For this table we took 8 crystals that contain magnesium and ran LDA calculations in SIESTA 5.4.2 to get their density of states near the Fermi level, density, Fermi velocity and elastic constant C44.

| crystal | structure | DOS within 0.2 eV of the Fermi level (states/eV per atom) | density (g/cm³) | mean Fermi velocity (×10⁵ m/s) | C44 (GPa) |
|---|---|---|---|---|---|
| Mg2Cu | antifluorite | 0.438 | 3.22 | 10.1 | 4.22 |
| Mg2Pd | antifluorite | 0.308 | 4.34 | 10.6 | 16.33 |
| Li2MgPb | Heusler | 0.231 | 5.51 | 8.8 | 45.50 |
| MgAu3 | Cu3Au type | 0.298 | 15.35 | 10.9 | 51.30 |
| MgAg | CsCl type | 0.270 | 6.43 | 13.0 | 69.03 |
| LiMgPtSn | F-43m | 0.264 | 8.82 | 9.9 | 78.70 |
| MgNi2Sn | Heusler | 0.483 | 7.87 | 6.6 | 97.63 |
| MgGaNi2 | Heusler | 0.568 | 7.27 | 5.6 | 107.26 |

There was a rough trend: a higher density tended to come with a higher elastic constant C44. One exception was MgAu3 against MgGaNi2. MgAu3 had the higher density (15.35 g/cm³ against 7.27 g/cm³), yet its elastic constant C44 was lower, 51.30 GPa against 107.26 GPa. Of all the crystals, MgGaNi2 had the highest elastic constant C44, 107.26 GPa, and Mg2Cu had the lowest elastic constant C44, 4.22 GPa.